Computed formation energy and maximum zone-centre phonon frequency without LO shift, crystals that contain phosphorus

Below are 17 crystals that contain phosphorus with their formation energy and maximum zone-centre phonon frequency without LO shift, all calculated with PET-OMat-S+D3(BJ) using UPET.

| crystal | formation energy (eV/atom) | max. phonon at Γ, no LO shift (cm⁻¹) |
|---|---|---|
| AlGa2As2P (Imm2) | -0.373 | 425 |
| SiGe5P6 (Cm) | -0.030 | 472 |
| Al3In3As2P4 (Cm) | -0.334 | 435 |
| Mg3P2 (P-3m1) | -0.671 | 354 |
| GaIn4P5 (Cm) | -0.221 | 356 |
| Ga3In2AsP4 (Imm2) | -0.277 | 360 |
| In3AsP2 (Cm) | -0.174 | 322 |
| K4CdAsP (R3m) | -0.371 | 328 |
| Cs2Cd3P2Se (P6/mmm) | 0.159 | 417 |
| B2PN (Amm2) | -0.229 | 1380 |
| Si2AsP (Cm) | -0.087 | 531 |
| CsCdP (P4/nmm) | -0.354 | 241 |
| Ga2In4As3P3 (Cm) | -0.210 | 332 |
| AlB5PN5 (Cm) | -0.941 | 1411 |
| Al3Sb3As5P (P3m1) | -0.012 | 442 |
| SiGe5P8 (Cc) | 0.128 | 515 |
| LaPS4 (I-4) | -1.165 | 544 |

The formation energy ranges from -1.165 eV/atom for LaPS4 to 0.159 eV/atom for Cs2Cd3P2Se. Across this table, maximum zone-centre phonon frequency without LO shift and formation energy vary without a clear connection.